The table lists the mean nearest-neighbour distance and density of 8 crystals that contain caesium, calculated with SevenNet-l3i5 in SevenNet. The mean atomic mass in the table was obtained from the chemical formula and was not a result of the calculations.

| crystal | structure | mean nearest-neighbour distance (Å) | mean atomic mass (u) | density (g/cm³) |
|---|---|---|---|---|
| CsAlS2 | C2/c | 2.63 | 56.0 | 2.8 |
| CsRb3ICl3 | Pm-3m | 3.52 | 77.8 | 3.0 |
| CsK3Br4 | Im-3m | 3.60 | 71.2 | 3.3 |
| CsAlSiO4 | Pna2_1 | 1.86 | 36.0 | 3.5 |
| CsGaTeSe | Pmm2 | 2.81 | 102.3 | 4.2 |
| Cs2SnI3Br3 | R3m | 3.06 | 111.7 | 4.2 |
| CsSnI3 | cubic perovskite | 3.40 | 126.5 | 4.2 |
| Cs4TlF5 | C2/m | 2.94 | 83.1 | 5.0 |

In most cases, a higher density was accompanied by a higher mean atomic mass. The trend was broken by CsAlSiO4 and CsRb3ICl3: although the density was higher for CsAlSiO4 (3.5 g/cm³) than for CsRb3ICl3 (3.0 g/cm³), the mean atomic mass of CsAlSiO4 was lower, at 36.0 u against 77.8 u. CsRb3ICl3 has heavier atoms than CsAlSiO4 but is still less dense. The reason is that its atoms take up more room, at 43.64 Å³ per atom compared with 16.99 Å³. Cs4TlF5 and Cs2SnI3Br3 were also an exception: Cs4TlF5 had the higher density (5.0 g/cm³ against 4.2 g/cm³), yet its mean atomic mass was lower than that of Cs2SnI3Br3 (83.1 u against 111.7 u). Although the atoms of Cs2SnI3Br3 are heavier, it is the less dense of the two because they take up more room, with a volume per atom of 44.24 Å³ against 27.47 Å³ for Cs4TlF5. The highest density in the set belonged to Cs4TlF5, at 5.0 g/cm³, while CsAlS2 had the lowest density, at 2.8 g/cm³.

Calculations of this kind do not show whether all of these crystals can be made, and some of them exist only on paper.